### Formation energy and volume per atom: results for crystals of space group I4/m

This table covers 9 crystals of space group I4/m. Listed are formation energy and volume per atom, calculated at the PBE level with VASP 6.6.1. Unlike the other columns, mean atomic mass follows from the formula alone. Calculated volumes with PBE usually exceed measured ones slightly. Densities are correspondingly slightly too low. Some of these crystals exist only on paper. Calculations of this kind cannot show whether all of them can be made.

| crystal | formation energy (eV/atom) | mean atomic mass (u) | volume per atom (Å³) |
|---|---|---|---|
| Er4MnSb2 | -0.533 | 138 | 27.1 |
| Nb5Fe4Si4 | -0.578 | 62 | 14.0 |
| Sr2ScSbO6 | -2.702 | 44 | 13.4 |
| Ta5Fe4P4 | -0.733 | 96 | 13.2 |
| La2ScTiO6 | -3.338 | 47 | 12.9 |
| Fe8Ni4As5 | -0.072 | 62 | 12.5 |
| Ca2VSbO6 | -2.318 | 35 | 12.1 |
| Zr4HfN5 | -1.761 | 61 | 12.0 |
| Li4ReO4 | -1.752 | 31 | 10.2 |

Mean atomic mass generally follows formation energy: crystals whose formation energy is higher mostly have a higher mean atomic mass. Li4ReO4 and La2ScTiO6 run against this tendency. Li4ReO4 has the higher formation energy, -1.752 eV/atom against -3.338 eV/atom, yet its mean atomic mass is lower: 31 u against 47 u. Of all entries, Fe8Ni4As5 shows the highest formation energy and La2ScTiO6 the lowest: -0.072 eV/atom against -3.338 eV/atom. Of the crystals, 4 contain oxygen. Their formation energy averages -2.527 eV/atom, against -0.735 eV/atom for the remainder.